For 10 crystals that contain strontium, the table gives the band gaps as calculated with vdW-DF-cx in SIESTA. Structural relaxation had been carried out separately, with r2SCAN. The column of mean atomic mass is derived from the formula rather than calculated.

| crystal | structure | mean atomic mass (u) | band gap (eV) |
|---|---|---|---|
| Sr2NiWO6 | I4/m | 51 | 0.79 |
| BaSrHf2O6 | P4/mmm | 68 | 3.60 |
| Sr2TiO4 | I4/mmm | 41 | 1.99 |
| Ba2SrCaTi4O12 | I4mm | 39 | 1.79 |
| Sr2Au3PdGe4 | C222 | 116 | 0.00 |
| SrPt6B2 | P6/mmm | 142 | 0.00 |
| Sr2AuPd3Ge4 | C222 | 98 | 0.00 |
| Sr2NiWO6 | Fm-3m | 51 | 0.87 |
| SrAuPdGe2 | I-4m2 | 107 | 0.00 |
| SrTi2PbO6 | P4/mmm | 49 | 1.88 |

For the 6 crystals that contain oxygen, the band gap averages 1.82 eV. The remaining crystals average 0.00 eV. On the whole, the mean atomic mass falls as the band gap rises, though not in every case. A counterexample is BaSrHf2O6, whose band gap of 3.60 eV is larger than the 1.79 eV of Ba2SrCaTi4O12, while its mean atomic mass, 68 u, is higher than the 39 u found for Ba2SrCaTi4O12.